Table of mean nearest-neighbour distance and density for crystals of space group P4/mbm

For 11 crystals of space group P4/mbm, mean nearest-neighbour distance and density were computed using PBEsol in SIESTA, and the results are collected below. The column for mean atomic mass is taken from the formula of each crystal.

```
crystal	mean nearest-neighbour distance (Å)	mean atomic mass (u)	density (g/cm³)
ScAlO3	1.9177	24	4.24
SrTiO3	2.1098	37	5.15
TiNb2Si2	2.5084	58	6.27
Zr2TaSi2	2.5793	84	8.06
KAlF4	1.9761	24	3.00
LiTaO3	2.0463	47	6.98
V2Al5	2.6728	34	3.61
SrZrO3	2.1913	45	5.45
TiTa2Si2	2.4998	93	10.18
La2CdRh2	2.8942	119	8.77
Ga5Mo2	2.6758	77	8.10
```

The mean nearest-neighbour distance ranges from 1.9177 Å for ScAlO3 to 2.8942 Å for La2CdRh2. Crystals with a higher mean atomic mass mostly have a larger mean nearest-neighbour distance as well, though not in every case. Not every pair fits. LiTaO3 has 47 u for the mean atomic mass and V2Al5 has 34 u, but the mean nearest-neighbour distance of LiTaO3 (2.0463 Å) is smaller than that of V2Al5 (2.6728 Å).